**Listing of net spin moment per atom and degree of spin polarisation near the Fermi level for crystals that contain vanadium**

The table lists net spin moment per atom and degree of spin polarisation near the Fermi level for 9 crystals that contain vanadium, calculated with LDA in CP2K 2026.2. These calculations use structures relaxed earlier with PBE+D3(BJ).

\begin{tabular}{lrr}
\hline
crystal & net moment per atom (μB) & degree of spin polarisation (\%) \\
\hline
VBiSe2O2 (P-6m2) & 0.044 & 18.05 \\
VInSe2O2 (P-6m2) & 0.068 & 25.36 \\
VSbS4 (P-6m2) & 0.104 & 26.86 \\
VSbSe4 (P-6m2) & 0.140 & 27.19 \\
LaVTe4 (P2/m) & 0.234 & 56.24 \\
ZrVTe2Se2 (Pm) & 0.207 & 57.31 \\
VInSe2S2 (Cm) & 0.323 & 57.52 \\
VSn2S6 (P-3m1) & 0.115 & 84.25 \\
VBrO (Pmmn) & 0.667 & 100.00 \\
\hline
\end{tabular}

- Crystals with a higher degree of spin polarisation near the Fermi level tend to have a larger net spin moment per atom as well.
- Compare VSn2S6 with LaVTe4: the degree of spin polarisation near the Fermi level of VSn2S6 is higher at 84.25 % (against 56.24 %), but its net spin moment per atom of 0.115 μB is smaller than the 0.234 μB of LaVTe4.
- Averaged over the 5 crystals that contain selenium, the degree of spin polarisation near the Fermi level is 37.09 %. The others average 66.84 %.